**Effective electron mass and minimum direct gap of crystals that contain oxygen**

Here are 15 crystals that contain oxygen together with their effective electron mass and minimum direct gap. These values are calculated, not measured: the method is mBJ, and the program is VASP 6.6.1. A relaxation with PBEsol provided the crystal structures for these calculations. Note the difference in kind here: the mean atomic mass comes from the formula alone, not from the calculations.

```json
[
  {"crystal": "OsSnO", "structure": "Pmn2_1", "mean atomic mass (u)": 108, "electron mass (mₑ)": 0.7, "minimum direct gap (eV)": 0.85},
  {"crystal": "HfSnPb2O6", "structure": "I4/m", "mean atomic mass (u)": 81, "electron mass (mₑ)": 0.4, "minimum direct gap (eV)": 3.53},
  {"crystal": "CsReO4", "structure": "I4_1/amd", "mean atomic mass (u)": 64, "electron mass (mₑ)": 4.6, "minimum direct gap (eV)": 5.00},
  {"crystal": "TiHgO3", "structure": "R-3c", "mean atomic mass (u)": 59, "electron mass (mₑ)": 0.6, "minimum direct gap (eV)": 2.71},
  {"crystal": "InCuW2O8", "structure": "P2", "mean atomic mass (u)": 56, "electron mass (mₑ)": 2.6, "minimum direct gap (eV)": 0.65},
  {"crystal": "HfSn3O8", "structure": "C222", "mean atomic mass (u)": 55, "electron mass (mₑ)": 0.4, "minimum direct gap (eV)": 4.39},
  {"crystal": "GaInO3", "structure": "R3c", "mean atomic mass (u)": 47, "electron mass (mₑ)": 0.3, "minimum direct gap (eV)": 3.88},
  {"crystal": "Li2TaNbO6", "structure": "R-3", "mean atomic mass (u)": 38, "electron mass (mₑ)": 0.8, "minimum direct gap (eV)": 3.98},
  {"crystal": "Y2AlGaO6", "structure": "P-6m2", "mean atomic mass (u)": 37, "electron mass (mₑ)": 0.6, "minimum direct gap (eV)": 5.30},
  {"crystal": "Li2MgPbAsPO8", "structure": "P3", "mean atomic mass (u)": 34, "electron mass (mₑ)": 0.8, "minimum direct gap (eV)": 6.13},
  {"crystal": "ZrSi2SnO8", "structure": "I-4m2", "mean atomic mass (u)": 33, "electron mass (mₑ)": 0.5, "minimum direct gap (eV)": 4.49},
  {"crystal": "Ca2MgSO6", "structure": "Fm-3m", "mean atomic mass (u)": 23, "electron mass (mₑ)": 0.6, "minimum direct gap (eV)": 4.58},
  {"crystal": "MgSiO3", "structure": "Pnma", "mean atomic mass (u)": 20, "electron mass (mₑ)": 0.5, "minimum direct gap (eV)": 7.33},
  {"crystal": "AlNO4", "structure": "P3_221", "mean atomic mass (u)": 17, "electron mass (mₑ)": 0.8, "minimum direct gap (eV)": 7.97},
  {"crystal": "Li6AsPO8", "structure": "P23", "mean atomic mass (u)": 17, "electron mass (mₑ)": 0.9, "minimum direct gap (eV)": 6.92}
]
```

Of all the crystals listed, AlNO4 has the largest minimum direct gap, 7.97 eV, while InCuW2O8 has the smallest, 0.65 eV. As a rule, a larger minimum direct gap tends to come with a lower mean atomic mass in this table, though not in every case. An exception appears with CsReO4 and GaInO3. Although CsReO4 has the larger minimum direct gap (5.00 eV against 3.88 eV), its mean atomic mass of 64 u is higher than the 47 u of GaInO3. The 3 crystals that contain magnesium have a mean minimum direct gap of 6.01 eV. For the others, the mean is 4.14 eV. These calculations say nothing about whether each crystal can be made, and a few exist only on paper.